This brief covers 10 films that contain indium. Their ionisation energy, band gap, surface energy and mean nearest-neighbour distance were calculated with PBE, run in VASP.

| crystal | crystal structure | film | ionisation energy (eV) | band gap (eV) | surface energy (J/m²) | mean nearest-neighbour distance (Å) |
|---|---|---|---|---|---|---|
| AlInSbAs(11-20) | R3m | 6.5 Å | 4.9 | 0.231 | 0.409 | 2.6014 |
| GaIn2Sb3(100) | I-4m2 | 9.2 Å | 4.5 | 0.484 | 0.371 | 2.7799 |
| InTe(100) | I4/mcm | 4.3 Å | 5.0 | 0.623 | 0.146 | 3.0337 |
| AlIn2AsP2(100) | Imm2 | 6.2 Å | 5.3 | 0.703 | 0.659 | 2.4541 |
| InAlSb2(11-20) | R3m | 9.1 Å | 4.7 | 0.859 | 0.410 | 2.7327 |
| InP(110) | zinc blende | 8.3 Å | 5.2 | 1.221 | 0.571 | 2.5533 |
| GaInAsN(11-20) | R3m | 3.7 Å | 5.2 | 1.236 | −0.047 | 2.1122 |
| Al4InSb5(100) | Imm2 | 4.5 Å | 5.1 | 1.396 | 0.416 | 2.6659 |
| GaInP2(11-20) | R3m | 8.1 Å | 5.3 | 1.409 | 0.577 | 2.4114 |
| Al3In2As3P2(11-20) | R3m | 4.1 Å | 5.6 | 1.914 | 0.488 | 2.4143 |

On the whole, the ionisation energy rises with the band gap. Compare Al4InSb5(100) with AlIn2AsP2(100): the band gap is 1.396 eV against 0.703 eV, so larger for Al4InSb5(100), while the ionisation energy of Al4InSb5(100) is lower, 5.1 eV against 5.3 eV. Of the entries, 4 contain phosphorus. Their mean band gap is 1.312 eV, compared with 0.805 eV for the others. The largest band gap belongs to Al3In2As3P2(11-20) and the smallest band gap to AlInSbAs(11-20).